We tabulate the net spin moment per atom and mean nearest-neighbour distance for 14 films that contain sulfur. Every entry was calculated. The method is PBE, and the program is GPAW 26.7.0.

<table>
<tr><th>crystal</th><th>crystal structure</th><th>film</th><th>net moment per atom (μB)</th><th>mean nearest-neighbour distance (Å)</th></tr>
<tr><td>MnCoS2(11-20)</td><td>R-3m</td><td>5.3 Å</td><td>1.2</td><td>2.2769</td></tr>
<tr><td>V2SO3(100)</td><td>–</td><td>9 Å, S at the surface</td><td>0.3</td><td>1.9227</td></tr>
<tr><td>LiCrSeS(11-20)</td><td>R3m</td><td>7.2 Å</td><td>0.8</td><td>2.3700</td></tr>
<tr><td>CrS2(110)</td><td>I-42d</td><td>7.2 Å</td><td>0.7</td><td>2.2074</td></tr>
<tr><td>Mn2HgS3(100)</td><td>Imm2</td><td>6.1 Å</td><td>1.6</td><td>2.3891</td></tr>
<tr><td>CrCuS2(11-20)</td><td>R3m</td><td>3.5 Å</td><td>0.8</td><td>2.2507</td></tr>
<tr><td>MnS2(001)</td><td>Pa-3</td><td>11.0 Å</td><td>0.7</td><td>2.2532</td></tr>
<tr><td>MgMnS2(010)</td><td>Cm</td><td>3.6 Å</td><td>1.2</td><td>2.3909</td></tr>
<tr><td>KMnS2(001)</td><td>C2/c</td><td>4.9 Å</td><td>1.0</td><td>2.4376</td></tr>
<tr><td>MnZnSO(11-20)</td><td>P3m1</td><td>7.3 Å</td><td>1.2</td><td>2.0389</td></tr>
<tr><td>V4GaS8(001)</td><td>F-43m</td><td>9.7 Å</td><td>0.4</td><td>2.3030</td></tr>
<tr><td>LiMnS2(11-20)</td><td>R-3m</td><td>3.5 Å</td><td>1.0</td><td>2.3110</td></tr>
<tr><td>KTiS2(11-20)</td><td>R-3m</td><td>7.3 Å</td><td>0.2</td><td>2.5708</td></tr>
<tr><td>CeAsS(100)</td><td>P4/nmm</td><td>5.9 Å</td><td>0.1</td><td>2.7490</td></tr>
</table>

- Mn2HgS3(100) has the largest net spin moment per atom in the table, at 1.6 μB. CeAsS(100) has the smallest, at 0.1 μB.
- In this table, the net spin moment per atom and the mean nearest-neighbour distance show no clear relation.
- Among the crystals here, 7 contain manganese. For these, the net spin moment per atom averages 1.1 μB. For all others it averages 0.5 μB.